## Table of net spin moment per atom and energy above the bulk for sheets that contain titanium

Below are 8 sheets that contain titanium with their net spin moment per atom and energy above the bulk. The values come from PBE+D3(BJ) calculations in the unnamed code.

```
crystal            form  net moment per atom (μB)  energy above the bulk (J/m²)
TiCrI6         3 layers                     0.500                          0.29
TiCl3          2 layers                     0.250                          0.24
Ti2Br3Cl3  single layer                     0.250                          0.24
TiBr3      single layer                     0.250                          0.26
TiVTe4     single layer                     0.220                          0.63
MgTiP2S6       2 layers                     0.179                          0.36
TiVSnS6        2 layers                     0.095                          0.49
NaTiWO4    single layer                     0.090                          0.67
```

The extremes of net spin moment per atom are TiCrI6 with 0.500 μB and NaTiWO4 with 0.090 μB. Where the energy above the bulk is higher, the net spin moment per atom is mostly smaller. Compare TiCrI6 with TiCl3: the energy above the bulk is 0.29 J/m² and 0.24 J/m² respectively, so TiCrI6 has the higher energy above the bulk, yet its net spin moment per atom is larger (0.500 μB against 0.250 μB).